The lattice parameter b, volume per atom and density shown for these 9 crystals of space group P-1 come from r2SCAN calculations run in GPAW. The mean atomic mass is not a calculated result but follows from the formula.

| crystal | b (Å) | mean atomic mass (u) | volume per atom (Å³) | density (g/cm³) |
|---|---|---|---|---|
| Zn2PHSe5 | 8.0290 | 61.96 | 25.35 | 4.058 |
| NaSb3H2O9 | 7.9375 | 35.62 | 13.14 | 4.502 |
| NaAs3H2O9 | 7.5963 | 26.25 | 11.69 | 3.728 |
| RbIn2AgBr8 | 7.4012 | 88.52 | 31.57 | 4.656 |
| AlCu | 6.3339 | 45.26 | 13.78 | 5.455 |
| Zn2PHO5 | 5.6923 | 26.97 | 10.82 | 4.141 |
| HfSiGePbO8 | 5.5217 | 51.20 | 10.84 | 7.840 |
| SiGe2SnO8 | 5.2906 | 35.00 | 9.58 | 6.070 |
| ZrTiSi4 | 5.1241 | 41.91 | 15.60 | 4.459 |

A higher mean atomic mass mostly goes with a larger volume per atom. HfSiGePbO8 runs against this: its mean atomic mass is higher than that of NaSb3H2O9 (51.20 u against 35.62 u), yet its volume per atom is smaller (10.84 Å³ against 13.14 Å³).